Below, 12 films with (001) faces are listed together with their surface energy and mean nearest-neighbour distance. All values were obtained from calculations with SevenNet-l3i5 in SevenNet 0.13.0.

| crystal | crystal structure | film | surface energy (J/m²) | mean nearest-neighbour distance (Å) |
|---|---|---|---|---|
| Co(001) | fcc | 15.6 Å | 2.1 | 2.4374 |
| Hf2Au(001) | I4/mmm | 5.8 Å | 1.9 | 2.9164 |
| ZnWO4(001) | P2/c | 5.0 Å | 0.7 | 1.8308 |
| Th2CeO6(001) | Immm | 17.5 Å | 1.2 | 2.3472 |
| HfGeO4(001) | I4_1/a | 5.2 Å | 0.9 | 1.8469 |
| Fe4B3(001) | C2/c | 11.1 Å | 3.0 | 1.9443 |
| GeSnO4(001) | P2_1/c | 5.0 Å | 1.0 | 1.8262 |
| Ni3Ru(001) | Pmmn | 8.6 Å | 2.4 | 2.4824 |
| Ta2NbV2C5(001) | Immm | 15.3 Å | 2.8 | 2.1381 |
| Sc2AlN3(001) | Immm | 9.2 Å | 2.1 | 2.0617 |
| TiO2(001) | P4_2/mnm | 7.4 Å | 1.5 | 1.8795 |
| GaInBi2(001) | P4_2/nmc | 14.8 Å | 0.1 | 3.0010 |

The highest surface energy in the table is found for Fe4B3(001) (3.0 J/m²), the lowest for GaInBi2(001) (0.1 J/m²). In the present data, the surface energy and the mean nearest-neighbour distance are not related in any evident way. Averaged over the 5 crystals that contain oxygen, the surface energy is 1.1 J/m², compared with 2.1 J/m² for the rest of the table.